Listed below are 17 crystals of three elements and their density of states near the Fermi level, Poisson's ratio and band gap, each computed in CP2K with optB88-vdW.

```
crystal   structure  DOS within 0.2 eV of the Fermi level (states/eV per atom)  Poisson's ratio  band gap (eV)
HfTiC2       P4/mmm                                                       0.14           0.1994           0.00
Hf3Te5Se         R3                                                       0.16           0.2279           0.00
TiSeS          P3m1                                                       0.20           0.2350           0.00
ZrSiTe       P4/nmm                                                       0.24           0.1929           0.00
Ti3Se5S        P3m1                                                       0.26           0.2384           0.00
HfTaC2       P4/mmm                                                       0.27           0.2011           0.00
TaNbC2       P4/mmm                                                       0.35           0.2348           0.00
CaCdAu2     Heusler                                                       0.39           0.3786           0.00
TaSnS4         P2/m                                                       0.39           0.2334           0.00
HfVN2         P-6m2                                                       0.47           0.2739           0.00
NbMoN2        P-6m2                                                       0.47           0.2633           0.00
Cd4Te3S       Pm-3m                                                       0.48           0.3050           0.00
Ti3AuC        Pm-3m                                                       0.54           0.2515           0.00
TaReS4        P-6m2                                                       0.71           0.3101           0.00
La2AlSi        Amm2                                                       0.78           0.2399           0.00
ReTeS        P6_3mc                                                       0.88           0.2976           0.00
ReTeS           R3m                                                       0.93           0.3107           0.00
```

In general, the Poisson's ratio is higher where the density of states near the Fermi level is higher. This does not hold for La2AlSi compared with CaCdAu2. With a higher density of states near the Fermi level, 0.78 states/eV per atom versus 0.39 states/eV per atom, La2AlSi nonetheless has a lower Poisson's ratio, 0.2399 versus 0.3786. A mean Poisson's ratio of 0.3061 is obtained for the 3 crystals that contain rhenium, compared with 0.2482 for the others. The Poisson's ratios range from 0.1929 for ZrSiTe to 0.3786 for CaCdAu2.